### Point defects in crystals that contain platinum: density of states near the Fermi level, change in volume per atom, substitution energy and distance to the site's neighbours

VASP calculations at the r2SCAN+D3(BJ) level gave the density of states near the Fermi level, change in volume per atom, substitution energy and distance to the site's neighbours of 13 point defects in crystals that contain platinum shown in the table.

```
crystal    crystal structure                      defect  DOS within 0.4 eV of the Fermi level (states/eV per atom)  change in volume (%)  substitution energy (eV)  mean distance to neighbours (Å)
PtSe2              CdI2 type  Ga-doped, cell of 27 atoms                                                       0.20                 −0.08                    −0.074                           2.5574
TiPtS4                 P-3m1   N-doped, cell of 24 atoms                                                       0.15                 −4.39                     1.416                           1.9425
Pt2SnSe6               P-3m1   P-doped, cell of 36 atoms                                                       0.13                 −1.46                     0.503                           2.3930
PtSnSe4                 P2/m  Zr-doped, cell of 24 atoms                                                       0.06                  0.27                    −2.543                           2.7024
PtTe2              CdI2 type   I-doped, cell of 27 atoms                                                       0.37                  1.38                     0.467                           2.8510
ZrPtSe2S2               P3m1  Br-doped, cell of 24 atoms                                                       0.20                  1.31                     0.273                           2.7948
PtTeS                  P-3m1  Cl-doped, cell of 24 atoms                                                       0.31                  2.08                    −0.257                           2.6398
Pt4Se5S3                P3m1  Cl-doped, cell of 36 atoms                                                       0.24                  0.29                     0.623                           2.5744
Pt3Se4S2                P3m1  Cl-doped, cell of 36 atoms                                                       0.20                  0.61                     0.455                           2.5928
PtTeSe                  P3m1  Al-doped, cell of 27 atoms                                                       0.27                  1.68                    −0.351                           2.6202
PtTe                    R-3m  Br-doped, cell of 28 atoms                                                       0.42                 −0.16                     0.337                           2.6394
PtSnSe3S                P3m1   P-doped, cell of 24 atoms                                                       0.15                 −4.13                     1.582                           2.5868
ZrPt2Se6               P-3m1   P-doped, cell of 36 atoms                                                       0.18                 −1.49                     0.763                           2.4009
```

For most crystals in the table, a larger distance to the site's neighbours corresponds to a larger change in volume per atom. One exception is Zr-doped PtSnSe4. Its distance to the site's neighbours is larger than that of Al-doped PtTeSe (2.7024 Å against 2.6202 Å), but its change in volume per atom, 0.27 %, is smaller than that of Al-doped PtTeSe, 1.68 %. Br-doped PtTe and Cl-doped Pt4Se5S3 also deviate from the trend: Br-doped PtTe has the larger distance to the site's neighbours (2.6394 Å against 2.5744 Å), but its change in volume per atom is smaller (−0.16 % against 0.29 %). The defects are neutral, and their energies are for atoms exchanged with the pure elements.